Calculated bulk modulus and elastic constant C33 for crystals of space group R-3m that contain platinum

Using EAM in LAMMPS 22 Jul 2025, we calculated the bulk modulus and elastic constant C33 of 9 crystals of space group R-3m that contain platinum, which the table below summarizes.

| crystal | bulk modulus (GPa) | C33 (GPa) |
|---|---|---|
| Ag4Pt | 122 | 162.64 |
| Al2Cu5Pt | 98 | 194.86 |
| Ag5Pt3 | 172 | 224.34 |
| Cu4Pt | 138 | 233.04 |
| Cu3Pt2 | 156 | 257.32 |
| Ni6Pt | 179 | 305.80 |
| Fe3Ni4Pt | 172 | 314.85 |
| Pd2Pt3 | 270 | 356.64 |
| PdPt3 | 273 | 366.90 |

Of the crystals in the table, PdPt3 has the highest bulk modulus (273 GPa) and Al2Cu5Pt the lowest bulk modulus (98 GPa). Crystals with a higher elastic constant C33 tend to have a higher bulk modulus as well.

The trend does not hold for Cu3Pt2 and Ag5Pt3. Although the elastic constant C33 of Cu3Pt2 is higher (257.32 GPa compared with 224.34 GPa), its bulk modulus is lower, at 156 GPa against 172 GPa. Separating the 3 crystals that contain copper from the rest gives a mean bulk modulus of 131 GPa for this group and 198 GPa for the remainder.